Here are 15 crystals that contain scandium with their band gap, density and mean nearest-neighbour distance, calculated with vdW-DF-C09 using SIESTA 5.4.2.

| crystal | band gap (eV) | density (g/cm³) | mean nearest-neighbour distance (Å) |
|---|---|---|---|
| MgSc2SiO6 (P-6m2) | 1.9 | 3.7 | 1.88 |
| LiScAs2O7 (C2) | 3.2 | 3.8 | 1.78 |
| ScAlO3 (R3c) | 4.7 | 4.1 | 1.92 |
| ScNbP2Cl2 (Pm) | 0.0 | 4.1 | 2.50 |
| ScAlN2 (P4/mmm) | 0.6 | 4.1 | 2.15 |
| LaScB2O6 (R-3) | 4.7 | 4.3 | 1.57 |
| YSc2Al2N5 (I4mm) | 0.4 | 4.5 | 2.10 |
| ScNbP2I2 (Pm) | 0.5 | 4.7 | 2.59 |
| ScAlCu2O4 (P2/m) | 2.1 | 4.8 | 1.88 |
| Sc2Ge2Te4S (R3m) | 0.0 | 5.3 | 2.78 |
| ScGa5N6 (Cm) | 2.0 | 5.5 | 1.97 |
| ScFeGe (P-62m) | 0.0 | 6.5 | 2.52 |
| ScAg (CsCl type) | 0.0 | 6.6 | 2.92 |
| ScAgGe (P-62m) | 0.0 | 6.9 | 2.70 |
| ScAg4 (I4/m) | 0.0 | 9.2 | 2.89 |

In terms of mean nearest-neighbour distance, the range runs from 1.57 Å for LaScB2O6 up to 2.92 Å for ScAg. Broadly speaking, a crystal with a larger mean nearest-neighbour distance has a smaller band gap, but the pattern is not strict. ScNbP2I2 and ScNbP2Cl2 go the other way. The mean nearest-neighbour distance is 2.59 Å for ScNbP2I2 and 2.50 Å for ScNbP2Cl2, so larger for ScNbP2I2, but the band gap of ScNbP2I2 is larger, 0.5 eV against 0.0 eV.